**Films with (110) faces compared by band gap, ionisation energy and mean nearest-neighbour distance**

The table collects r2SCAN results from VASP for the band gap, ionisation energy and mean nearest-neighbour distance of 18 films with (110) faces.

```
crystal       crystal structure    film  band gap (eV)  ionisation energy (eV)  mean nearest-neighbour distance (Å)
SiO2(110)                C222_1   8.8 Å           3.36                   7.326                               1.5906
ThSiO4(110)            I4_1/amd   5.0 Å           4.38                   7.089                               1.7547
Ge2N2O(110)              Cmc2_1  14.8 Å           2.59                   6.823                               1.7770
Nb2O5(110)                 C2/m   3.7 Å           3.02                   7.077                               1.8369
AlN(110)            zinc blende  15.5 Å           3.30                   5.838                               1.8607
Si2GeC(110)               I-42d   3.5 Å           0.88                   5.136                               1.9200
Rb2SiF6(110)              Fm-3m  12.2 Å           7.71                   8.506                               1.9680
HfSnO4(110)              I4_1md   7.3 Å           2.92                   8.062                               1.9981
BeS(110)            zinc blende   5.2 Å           2.74                   6.757                               2.0446
ZnO(110)              rock salt   9.0 Å           0.45                   5.277                               2.0459
CdO(110)            zinc blende  10.8 Å           0.66                   5.843                               2.1585
HgSe(110)           zinc blende  17.4 Å           0.31                   5.472                               2.6106
AlSb(110)           zinc blende  11.0 Å           0.82                   5.084                               2.6604
MgTe(110)           zinc blende   4.6 Å           3.50                   6.258                               2.7147
HgTe(110)           zinc blende  11.5 Å           0.61                   5.060                               2.8010
InSb(110)           zinc blende   7.0 Å           0.45                   4.803                               2.8356
TlI(110)              CsCl type   5.9 Å           2.41                   5.770                               3.4520
Rb2ICl(110)              P4/mmm  14.6 Å           4.21                   5.376                               3.4830
```

Crystals with a larger band gap tend to have a higher ionisation energy as well, although the trend is not strict. Compared with Ge2N2O(110), Rb2ICl(110) has a larger band gap (4.21 eV against 2.59 eV) but a lower ionisation energy (5.376 eV against 6.823 eV), contrary to the trend. Rb2SiF6(110) has the largest band gap in the table (7.71 eV), and HgSe(110) has the smallest band gap (0.31 eV).